The following change in volume per atom and maximum gap near the Fermi level of 11 point defects in crystals that contain sulfur were calculated with VASP 6.6.1 at the PBEsol level.

```
crystal	crystal structure	defect	change in volume (%)	max. gap near the Fermi level (eV)
TaAgS3	Pnma	12.5% Ca	2.788	0.225
Cd4Se3S	Pm	16.7% As	-0.402	0.334
CdHgS2	Cm	12.5% Bi	2.612	0.423
Cd5HgS6	Pm	In-doped, cell of 24 atoms	1.411	0.531
CdZnS2	P-4m2	Au-doped, cell of 32 atoms	-0.922	0.983
YTlS2	R-3m	14.3% Sn	-0.336	1.002
ZnCd2SeS2	Imm2	P-doped, cell of 30 atoms	-0.957	1.013
Zn2SeS	P-4m2	In-doped, cell of 32 atoms	2.826	1.215
Zn3Se2S	P3m1	P-doped, cell of 24 atoms	0.038	1.402
CaPbS2	R-3m	Se-doped, cell of 28 atoms	0.837	1.582
ScAl2InS6	R3	Hg-doped, cell of 40 atoms	1.774	1.787
```

The maximum gap near the Fermi level ranges from 0.225 eV for TaAgS3 with 12.5% Ca to 1.787 eV for Hg-doped ScAl2InS6. Knowing the change in volume per atom of a crystal here says little about its maximum gap near the Fermi level. The change in volume per atom barely separates TaAgS3 with 12.5% Ca (2.788 %) from In-doped Zn2SeS (2.826 %). The maximum gap near the Fermi level does: 0.225 eV against 1.215 eV.